Young's modulus, Poisson's ratio, transverse speed of sound and elastic constant C13 for a set of crystals that contain niobium

The table lists 14 crystals that contain niobium together with their Young's modulus, Poisson's ratio, transverse speed of sound and elastic constant C13, calculated with PBEsol in the unnamed plane-wave code.

```json
[
  {"crystal": "NbCu2Pt (P4/mmm)", "Young's modulus (GPa)": 70.10, "Poisson's ratio": 0.4398, "transverse speed of sound (km/s)": 1.41, "C13 (GPa)": 169},
  {"crystal": "Ta2NbRu3 (P4/mmm)", "Young's modulus (GPa)": 219.55, "Poisson's ratio": 0.3514, "transverse speed of sound (km/s)": 2.46, "C13 (GPa)": 200},
  {"crystal": "NbPtMo2 (P4_2/mmc)", "Young's modulus (GPa)": 257.40, "Poisson's ratio": 0.3383, "transverse speed of sound (km/s)": 2.76, "C13 (GPa)": 152},
  {"crystal": "NbIr2Mo5 (P-4m2)", "Young's modulus (GPa)": 311.29, "Poisson's ratio": 0.3227, "transverse speed of sound (km/s)": 3.01, "C13 (GPa)": 175},
  {"crystal": "TiNbN2 (R3m)", "Young's modulus (GPa)": 177.59, "Poisson's ratio": 0.3703, "transverse speed of sound (km/s)": 3.39, "C13 (GPa)": 192},
  {"crystal": "Ta4NbP5 (P-6m2)", "Young's modulus (GPa)": 323.19, "Poisson's ratio": 0.2460, "transverse speed of sound (km/s)": 3.53, "C13 (GPa)": 168},
  {"crystal": "ZrHf2NbN4 (I-4m2)", "Young's modulus (GPa)": 412.11, "Poisson's ratio": 0.2633, "transverse speed of sound (km/s)": 3.85, "C13 (GPa)": 112},
  {"crystal": "NbAlMoC (P-6m2)", "Young's modulus (GPa)": 312.83, "Poisson's ratio": 0.2312, "transverse speed of sound (km/s)": 4.29, "C13 (GPa)": 140},
  {"crystal": "ZrNbN2 (P4/nmm)", "Young's modulus (GPa)": 380.85, "Poisson's ratio": 0.2836, "transverse speed of sound (km/s)": 4.33, "C13 (GPa)": 109},
  {"crystal": "ZrTaNb2N4 (P-6m2)", "Young's modulus (GPa)": 497.44, "Poisson's ratio": 0.2446, "transverse speed of sound (km/s)": 4.48, "C13 (GPa)": 167},
  {"crystal": "TiTa2NbC4 (I-4m2)", "Young's modulus (GPa)": 552.36, "Poisson's ratio": 0.2133, "transverse speed of sound (km/s)": 4.62, "C13 (GPa)": 123},
  {"crystal": "Ti3NbAl2N2 (P3m1)", "Young's modulus (GPa)": 293.86, "Poisson's ratio": 0.2166, "transverse speed of sound (km/s)": 4.90, "C13 (GPa)": 104},
  {"crystal": "NbSi2 (P6_422)", "Young's modulus (GPa)": 354.35, "Poisson's ratio": 0.1853, "transverse speed of sound (km/s)": 5.10, "C13 (GPa)": 83},
  {"crystal": "ScNbB4 (P6/mmm)", "Young's modulus (GPa)": 556.67, "Poisson's ratio": 0.1269, "transverse speed of sound (km/s)": 6.78, "C13 (GPa)": 115}
]
```

The highest Young's modulus in the table belongs to ScNbB4, with 556.67 GPa, and the lowest to NbCu2Pt, with 70.10 GPa. A higher Young's modulus goes, as a rule, with a lower Poisson's ratio. An exception is ZrNbN2 compared with Ti3NbAl2N2. Although ZrNbN2 has the higher Young's modulus, 380.85 GPa against 293.86 GPa, its Poisson's ratio of 0.2836 is higher than the 0.2166 of Ti3NbAl2N2.